**Change in volume per atom and substitution energy in a set of tungsten-doped crystals**

Quantum ESPRESSO was used with PBE for all entries. The table holds change in volume per atom and substitution energy. It covers 11 tungsten-doped crystals.

```json
[
  {"crystal": "Nb3B2", "crystal structure": "P4/mbm", "defect": "W-doped, cell of 30 atoms", "change in volume (%)": -0.6, "substitution energy (eV)": 0.49},
  {"crystal": "ZrTi2N3", "crystal structure": "I4/mmm", "defect": "W-doped, cell of 30 atoms", "change in volume (%)": 0.2, "substitution energy (eV)": 3.37},
  {"crystal": "Ti2CN", "crystal structure": "P4/mmm", "defect": "W-doped, cell of 32 atoms", "change in volume (%)": 0.2, "substitution energy (eV)": 2.16},
  {"crystal": "TiC", "crystal structure": "rock salt", "defect": "W-doped, cell of 32 atoms", "change in volume (%)": 0.0, "substitution energy (eV)": 0.90},
  {"crystal": "Zr3Ti2Si3", "crystal structure": "P6_3/mcm", "defect": "W-doped, cell of 32 atoms", "change in volume (%)": -1.6, "substitution energy (eV)": 1.49},
  {"crystal": "TaNbCN", "crystal structure": "Pmm2", "defect": "W-doped, cell of 32 atoms", "change in volume (%)": -0.5, "substitution energy (eV)": 0.66},
  {"crystal": "Ta3NbC4", "crystal structure": "Pm-3m", "defect": "W-doped, cell of 32 atoms", "change in volume (%)": -0.5, "substitution energy (eV)": 1.57},
  {"crystal": "ZrN", "crystal structure": "I4/mmm", "defect": "W-doped, −0.75% biaxial strain in the (001) plane, cell of 32 atoms", "change in volume (%)": -0.6, "substitution energy (eV)": 3.80},
  {"crystal": "ZrNi", "crystal structure": "Cmcm", "defect": "W-doped, cell of 24 atoms", "change in volume (%)": -1.8, "substitution energy (eV)": 1.72},
  {"crystal": "HfTi2CN2", "crystal structure": "P3m1", "defect": "W-doped, cell of 24 atoms", "change in volume (%)": -1.5, "substitution energy (eV)": 2.44},
  {"crystal": "ScN", "crystal structure": "rock salt", "defect": "W-doped, cell of 32 atoms", "change in volume (%)": -1.6, "substitution energy (eV)": 2.78}
]
```

Compare the change in volume per atom with the substitution energy. No clear pattern appears.